Computed electron affinity, minimum direct gap and ionisation energy of selected films with (10-10) faces

For 9 films with (10-10) faces, the electron affinity, minimum direct gap and ionisation energy were calculated with the unnamed plane-wave code at the HSE06 level and are given in the table. All structures used here had previously been relaxed with PBEsol.

| crystal | crystal structure | film | electron affinity (eV) | minimum direct gap (eV) | ionisation energy (eV) |
|---|---|---|---|---|---|
| ZnSnF6(10-10) | R-3 | 7.6 Å | 5.8 | 4.3 | 10.054 |
| CdO(10-10) | wurtzite | 15.7 Å | 5.2 | 1.2 | 6.370 |
| Al4As3P(10-10) | – | 14 Å, P at the surface | 3.7 | 2.4 | 5.962 |
| AlAs(10-10) | – | 14 Å, As at the surface | 3.7 | 2.3 | 5.809 |
| In6PN5(10-10) | P31m | 5.5 Å | 4.0 | 1.5 | 5.502 |
| Al4As3N(10-10) | – | 14 Å, N at the surface | 3.5 | 1.6 | 5.137 |
| ScInN2(10-10) | R-3m | 3.8 Å | 3.6 | 1.2 | 4.818 |
| Sc2InN3(10-10) | P-3m1 | 11.2 Å | 3.2 | 0.9 | 4.002 |
| Sr3P2(10-10) | P-3m1 | 8.8 Å | 3.4 | 0.3 | 3.657 |

- The ionisation energy and the electron affinity tend to increase together: crystals with a higher ionisation energy mostly have a larger electron affinity.
- The trend is broken by Al4As3P(10-10) and In6PN5(10-10). With 5.962 eV, Al4As3P(10-10) has a higher ionisation energy than In6PN5(10-10) with 5.502 eV, but the electron affinity of Al4As3P(10-10) (3.7 eV) is smaller than that of In6PN5(10-10) (4.0 eV).
- The electron affinity ranges from 3.2 eV for Sc2InN3(10-10) to 5.8 eV for ZnSnF6(10-10).
- The mean electron affinity is 3.6 eV for the 4 crystals that contain nitrogen and 4.4 eV for all other crystals in the table.